**Table of formation energy and density of states near the Fermi level for crystals that contain titanium**

The table lists formation energy and density of states near the Fermi level for 7 crystals that contain titanium, calculated with PBEsol in VASP. Unlike the other columns, the mean atomic mass comes from the formula and was not calculated.

| crystal | structure | formation energy (eV/atom) | DOS within 0.2 eV of the Fermi level (states/eV per atom) | mean atomic mass (u) |
|---|---|---|---|---|
| Ti7V | P-6m2 | 0.065 | 1.35 | 48 |
| TiTaCo6 | P-6m2 | −0.263 | 1.17 | 73 |
| TiAl2Ni | Pmc2_1 | −0.340 | 0.77 | 40 |
| ScTiCo4 | F-43m | −0.346 | 1.08 | 55 |
| TiMoSi2Ge2 | F222 | −0.458 | 0.48 | 58 |
| Ti4In2CN | P-3m1 | −1.000 | 0.40 | 56 |
| Ti5NbC2N2 | C2 | −1.172 | 0.60 | 38 |

Ti7V tops the table in density of states near the Fermi level with 1.35 states/eV per atom, while Ti4In2CN comes last with 0.40 states/eV per atom. In most pairs, the crystal with the higher density of states near the Fermi level also has the higher formation energy. Compare ScTiCo4 with TiAl2Ni. With 1.08 states/eV per atom, ScTiCo4 has a higher density of states near the Fermi level than TiAl2Ni (0.77 states/eV per atom), and still its formation energy of −0.346 eV/atom is lower than that of TiAl2Ni, which is −0.340 eV/atom.